Listed below are the calculated basal-plane lattice thermal conductivity at 300 K, mean nearest-neighbour distance and density of 10 crystals that contain magnesium. All values come from PET-MAD-S 1.6 calculations carried out in UPET.

```
crystal	structure	basal-plane lattice thermal conductivity at 300 K (W/(m K))	mean nearest-neighbour distance (Å)	density (g/cm³)
SrMg2Bi2	P-3m1	4	3.0520	5.7
KMgAs	P4/nmm	5	2.9645	2.9
KMgP	P4/nmm	6	2.8917	2.1
MgPbSe2	R-3m	1	2.8584	6.5
Mg2TeSe	P3m1	12	2.6375	3.5
MgCdSe2	P3m1	9	2.5983	4.4
MgCd2S3	I-4m2	10	2.4982	3.9
Mg2Zn3SeS4	I-4m2	17	2.3885	3.5
MgZnO2	P-6m2	24	2.0027	4.5
Mg3BN3	P4/mmm	19	1.7526	2.8
```

Crystals with a larger mean nearest-neighbour distance tend to have a lower basal-plane lattice thermal conductivity at 300 K. One exception concerns KMgAs and MgPbSe2. The mean nearest-neighbour distance is larger for KMgAs (2.9645 Å) than for MgPbSe2 (2.8584 Å), while the basal-plane lattice thermal conductivity at 300 K of KMgAs, at 5 W/(m K), is higher than that of MgPbSe2, at 1 W/(m K).